For 8 crystals that contain manganese, the band gap on the k-point mesh and formation energy were calculated with PBE+U, using VASP 6.6.1, and are collected in the table that follows. Gaps under 0.1 eV are given as zero.

<table>
<tr><th>crystal</th><th>structure</th><th>gap on the k-point mesh (eV)</th><th>formation energy (eV/atom)</th></tr>
<tr><td>Mn3Ag2SnO8</td><td>Cmc2_1</td><td>0.17</td><td>-1.537</td></tr>
<tr><td>Mn2CoBiO6</td><td>Cmc2_1</td><td>0.53</td><td>-1.664</td></tr>
<tr><td>SrMn2Sb2O8</td><td>R-3</td><td>0.92</td><td>-2.036</td></tr>
<tr><td>Rb2MnC2O6</td><td>Fdd2</td><td>3.48</td><td>-2.074</td></tr>
<tr><td>LiMn2Ge3O9</td><td>P-1</td><td>1.35</td><td>-2.118</td></tr>
<tr><td>Ca2LaMn4O8</td><td>Amm2</td><td>0.00</td><td>-2.458</td></tr>
<tr><td>Mn2HgF6</td><td>P4_2/mnm</td><td>1.50</td><td>-2.543</td></tr>
<tr><td>Na2MnCoF7</td><td>Imma</td><td>0.82</td><td>-2.763</td></tr>
</table>

No clear tendency links the band gap on the k-point mesh with the formation energy in this set of crystals. Of the crystals in the table, Rb2MnC2O6 has the largest band gap on the k-point mesh, at 3.48 eV, and Ca2LaMn4O8 the smallest, at 0.00 eV.